Band gaps of crystals of space group P4mm that contain nitrogen

Below are band gaps of 6 crystals of space group P4mm that contain nitrogen. We calculated them with VASP 6.6.1 at the mBJ level. We did not relax the structures again here. They had already been relaxed with HSE06. Note on the mass column: these values come from the formulas, not from the calculations.

\begin{tabular}{lrr}
\hline
crystal & band gap (eV) & mean atomic mass (u) \\
\hline
Sc2AlInN4 & 1.10 & 35.97 \\
Sc2GaInN4 & 1.29 & 41.31 \\
YSc2InN4 & 1.37 & 43.71 \\
CaTaNO2 & 3.37 & 53.41 \\
SrTaNO2 & 2.71 & 62.91 \\
BaTaNO2 & 2.48 & 72.86 \\
\hline
\end{tabular}

CaTaNO2 has the largest band gap here (3.37 eV). Sc2AlInN4 has the smallest (1.10 eV). Crystals with a higher mean atomic mass mostly have a larger band gap as well. The tendency does not hold for BaTaNO2 compared with CaTaNO2. BaTaNO2 has the higher mean atomic mass, 72.86 u against 53.41 u. Its band gap of 2.48 eV is still smaller than the 3.37 eV of CaTaNO2.